The table below holds 13 crystals that contain oxygen. Its columns give the band gaps. The values come from calculations with rSCAN in VASP. Structure relaxation was done separately, with PBEsol. The mean atomic mass is not a calculated result. It follows directly from the formula. Keep one limit in mind. Such calculations cannot show that every crystal here can be made. Some have only been described on paper.

| crystal | mean atomic mass (u) | band gap (eV) |
|---|---|---|
| TiSiO4 (F-43m) | 23 | 4.537 |
| TiO2 (Pnma) | 27 | 3.513 |
| Ga2O3 (C2/m) | 37 | 2.915 |
| Ge3SnO8 (Immm) | 39 | 1.821 |
| K3NaBr2O (I4mm) | 45 | 1.456 |
| Ba2ZrTiO6 (Amm2) | 51 | 3.157 |
| LaGaO3 (R-3c) | 51 | 4.458 |
| CaPbSb4O12 (P-31m) | 51 | 2.923 |
| BaSrCu4O4 (I-4m2) | 54 | 1.923 |
| In2O3 (Pbcn) | 56 | 1.552 |
| TiNbPb2O6 (P4/mmm) | 65 | 0.000 |
| BaSrPb2O6 (P4/mmm) | 74 | 0.000 |
| Ba2CuHgO4 (P4/mmm) | 75 | 0.000 |

Crystals with a higher mean atomic mass mostly have a smaller band gap. This is a tendency, not a strict rule. Compare LaGaO3 with Ga2O3. The mean atomic mass of LaGaO3 is higher, 51 u against 37 u. But the band gap of LaGaO3 is larger, 4.458 eV against 2.915 eV. Consider the 3 crystals that contain lead. Their band gap averages 0.974 eV. For all other crystals, the average is 2.533 eV.